**Poisson's ratio and elastic constant C13 of crystals that contain vanadium**

For 8 crystals that contain vanadium, the table reports the Poisson's ratio and elastic constant C13. These are calculated values: UPET was used with PET-MAD-S 1.6 throughout. The mean atomic mass in the table is not a result of the calculations. It follows directly from the chemical formula.

```json
[
  {"crystal": "VAu3", "structure": "P4/mmm", "Poisson's ratio": 0.3856, "C13 (GPa)": 113.7, "mean atomic mass (u)": 160.46},
  {"crystal": "TaNb3VN5", "structure": "R3m", "Poisson's ratio": 0.3442, "C13 (GPa)": 221.9, "mean atomic mass (u)": 58.06},
  {"crystal": "TaNb4VN6", "structure": "P-62m", "Poisson's ratio": 0.1965, "C13 (GPa)": 114.7, "mean atomic mass (u)": 57.30},
  {"crystal": "V2WCN2", "structure": "P3m1", "Poisson's ratio": 0.1933, "C13 (GPa)": 112.1, "mean atomic mass (u)": 54.29},
  {"crystal": "VMoC2", "structure": "R3m", "Poisson's ratio": 0.3965, "C13 (GPa)": 188.1, "mean atomic mass (u)": 42.73},
  {"crystal": "Ti3VAl2N2", "structure": "P3m1", "Poisson's ratio": 0.1760, "C13 (GPa)": 91.2, "mean atomic mass (u)": 34.57},
  {"crystal": "Ti2VC3", "structure": "I4/mmm", "Poisson's ratio": 0.2103, "C13 (GPa)": 99.1, "mean atomic mass (u)": 30.45},
  {"crystal": "V4N5", "structure": "I4/m", "Poisson's ratio": 0.2516, "C13 (GPa)": 175.2, "mean atomic mass (u)": 30.42}
]
```

- Of all crystals in the table, TaNb3VN5 has the highest elastic constant C13 (221.9 GPa) and Ti3VAl2N2 the lowest (91.2 GPa).
- Crystals with a higher Poisson's ratio mostly have a higher elastic constant C13 as well, though not in every case.
- Not every pair follows the trend. VAu3, whose Poisson's ratio is higher than that of V4N5 (0.3856 versus 0.2516), has an elastic constant C13 of 113.7 GPa, which is lower than the 175.2 GPa found for V4N5.